This table gives 11 crystals of space group Ima2 and their density, formation energy and Poisson's ratio. All values come from MACE-MPA-0 calculations run in MACE.

| crystal | density (g/cm³) | formation energy (eV/atom) | Poisson's ratio |
|---|---|---|---|
| K2MnPI | 2.9 | -0.57 | 0.351 |
| Cs2SiAsP | 3.9 | -0.48 | 0.378 |
| GaAlSb2 | 4.7 | -0.17 | 0.286 |
| Ba2ZnBiAs | 5.9 | -0.81 | 0.300 |
| Hf2TeS3 | 6.3 | -1.38 | 0.246 |
| FeNiB | 7.8 | -0.25 | 0.284 |
| TiCoMo | 8.0 | -0.18 | 0.375 |
| TiTaSi | 9.0 | -0.62 | 0.274 |
| CoPdB | 9.4 | -0.07 | 0.381 |
| TaNbSi | 10.3 | -0.59 | 0.309 |
| CoPtB | 13.9 | -0.14 | 0.405 |

Crystals with a higher Poisson's ratio mostly have a higher formation energy as well. K2MnPI goes against this tendency when set beside GaAlSb2. Its Poisson's ratio is higher (0.351 against 0.286). Its formation energy is lower (-0.57 eV/atom against -0.17 eV/atom).

TaNbSi and FeNiB likewise depart from the pattern. Although TaNbSi has a higher Poisson's ratio (0.309 versus 0.284), its formation energy is lower (-0.59 eV/atom versus -0.25 eV/atom). The 3 crystals that contain cobalt have a mean Poisson's ratio of 0.387. The others have a mean of 0.303. The Poisson's ratio of CoPtB is 0.405. This is the highest value in the table. The Poisson's ratio of Hf2TeS3 is the lowest, at 0.246.